Results for films that contain antimony: electron affinity, band gap and ionisation energy

This table gives the electron affinity, band gap and ionisation energy of 10 films that contain antimony as calculated with HSE06@PBE in GPAW. All calculations start from structures that were relaxed earlier with r2SCAN.

| crystal | crystal structure | film | electron affinity (eV) | band gap (eV) | ionisation energy (eV) |
|---|---|---|---|---|---|
| BSbO4(100) | I-4 | 7.2 Å | 3.2 | 4.68 | 7.9 |
| NaSbO3(100) | Pnma | 5.5 Å | 4.5 | 2.97 | 7.4 |
| Al6SbAs3P2(010) | Cm | 12.1 Å | 3.5 | 2.06 | 5.6 |
| Al2GaSb2As(100) | Imm2 | 4.3 Å | 3.4 | 2.17 | 5.6 |
| AlGaSbAs(11-20) | P3m1 | 8.4 Å | 3.7 | 1.59 | 5.3 |
| AlIn2Sb3(100) | I-4m2 | 4.6 Å | 3.5 | 1.61 | 5.2 |
| AlGa2SbAs2(100) | I-4m2 | 8.2 Å | 3.7 | 1.38 | 5.1 |
| InAlSb2(11-20) | R3m | 11.2 Å | 3.9 | 1.11 | 5.0 |
| KSb2(010) | C2/m | 8.4 Å | 3.4 | 0.69 | 4.1 |
| Na3Sb(0001) | P6_3/mmc | 14.3 Å | 2.1 | 1.08 | 3.1 |

In most pairs of crystals, the one with the larger band gap also has the higher ionisation energy. The band gap of AlIn2Sb3(100) is larger than that of AlGaSbAs(11-20), 1.61 eV compared with 1.59 eV, and still its ionisation energy is lower: 5.2 eV for AlIn2Sb3(100), 5.3 eV for AlGaSbAs(11-20). The band gap spans from 0.69 eV for KSb2(010) to 4.68 eV for BSbO4(100).